For each of 6 point defects in crystals that contain manganese, the table shows the substitution energy, distance to the site's neighbours and gap between filled and empty levels. These are calculated values (PBEsol, the unnamed code).

| crystal | crystal structure | defect | substitution energy (eV) | mean distance to neighbours (Å) | gap between filled and empty levels (eV) |
|---|---|---|---|---|---|
| Li2MnO3 | C2/m | N-doped, cell of 36 atoms | 4.192 | 2.0435 | 0.25 |
| MnHg2S3 | I-4m2 | As-doped, cell of 24 atoms | 1.431 | 2.4769 | 0.00 |
| MnGa2Se4 | I-4 | Cr-doped, cell of 35 atoms | 0.874 | 2.4649 | 0.05 |
| MnSi2O5 | C2/c | Al-doped, cell of 32 atoms | 0.075 | 1.7450 | 0.00 |
| MnCN2 | R-3m | O-doped, cell of 32 atoms | −0.530 | 1.2189 | 0.00 |
| MgMn2O8 | – | Re-doped, sheet, cell of 33 atoms | −2.240 | 1.7288 | 2.01 |

The distance to the site's neighbours is largest for As-doped MnHg2S3 (2.4769 Å) and smallest for O-doped MnCN2 (1.2189 Å). Crystals with a higher substitution energy tend to have a larger distance to the site's neighbours as well. Compare N-doped Li2MnO3 and As-doped MnHg2S3. The substitution energy is 4.192 eV for N-doped Li2MnO3 and 1.431 eV for As-doped MnHg2S3, so N-doped Li2MnO3 has the higher substitution energy. Still, its distance to the site's neighbours of 2.0435 Å is smaller than the 2.4769 Å of As-doped MnHg2S3. These energies are for neutral defects, taking the pure elements as the source and sink of atoms.